Consider the following 10 crystals of space group I4mm. Their mean nearest-neighbour distance, density and formation energy were calculated using Quantum ESPRESSO 7.5 at the PBE level, and the results are given in the table. The mean atomic mass is simply worked out from the formula, and so stands apart from the calculated values.

| crystal | mean nearest-neighbour distance (Å) | density (g/cm³) | mean atomic mass (u) | formation energy (eV/atom) |
|---|---|---|---|---|
| Ba3SrCl4F4 | 2.7927 | 4.260 | 59.78 | −3.28 |
| Cs2InBiBr5Cl | 3.1140 | 4.051 | 102.46 | −1.33 |
| ScAlInN3 | 2.0889 | 5.664 | 38.13 | −0.78 |
| TaNbVC3 | 2.1439 | 9.395 | 60.14 | −0.55 |
| ZrHf2TiCu4Si8 | 2.5275 | 6.729 | 60.93 | −0.47 |
| YGaInN3 | 2.1321 | 6.816 | 52.58 | −0.39 |
| Ir5Sn7 | 2.6717 | 12.136 | 149.34 | −0.22 |
| Ti2Cu3IrW2 | 2.6106 | 12.080 | 105.78 | −0.03 |
| Fe2Co6Ni6PdPt | 2.5114 | 9.961 | 69.93 | −0.02 |
| NiCu3Ru | 2.5282 | 9.605 | 70.08 | 0.16 |

Crystals with a larger mean nearest-neighbour distance tend, on the whole, to have a higher mean atomic mass as well. Compare Ba3SrCl4F4 with Fe2Co6Ni6PdPt. The mean nearest-neighbour distance of Ba3SrCl4F4 is larger (2.7927 Å against 2.5114 Å), while its mean atomic mass is lower (59.78 u against 69.93 u). Comparing Cs2InBiBr5Cl with Ir5Sn7 gives another exception. Although Cs2InBiBr5Cl has the larger mean nearest-neighbour distance, at 3.1140 Å against 2.6717 Å, its mean atomic mass of 102.46 u is lower than the 149.34 u found for Ir5Sn7. The mean nearest-neighbour distance is largest for Cs2InBiBr5Cl (3.1140 Å) and smallest for ScAlInN3 (2.0889 Å).